Band gaps for a set of crystals of two elements

The table below lists the band gaps of 11 crystals of two elements, as calculated with r2SCAN in Quantum ESPRESSO. These calculations start from structures that had already been relaxed with PBE+D3(BJ). Unlike the other quantities, the mean atomic mass is not calculated but derived from the chemical formula.

```
crystal	structure	band gap (eV)	mean atomic mass (u)
SiS2	Pa-3	0.0	30.74
CuCl2	C2/m	0.5	44.82
WS3	P4/ncc	1.0	70.00
ZrS2	CdI2 type	1.0	51.78
HgO	Pnma	1.3	108.29
HgO	P3_221	1.4	108.29
PtO2	CdI2 type	1.6	75.69
SiS2	P4_2/nmc	1.9	30.74
SiS2	Ibam	3.0	30.74
SiS2	P2_1/c	3.3	30.74
HfCl4	P2/c	4.2	64.06
```

No clear relation between the mean atomic mass and the band gap is evident in this table. At the extremes of the table are HfCl4, whose band gap of 4.2 eV is the largest band gap listed, and SiS2 (Pa-3), whose band gap of 0.0 eV is the smallest band gap.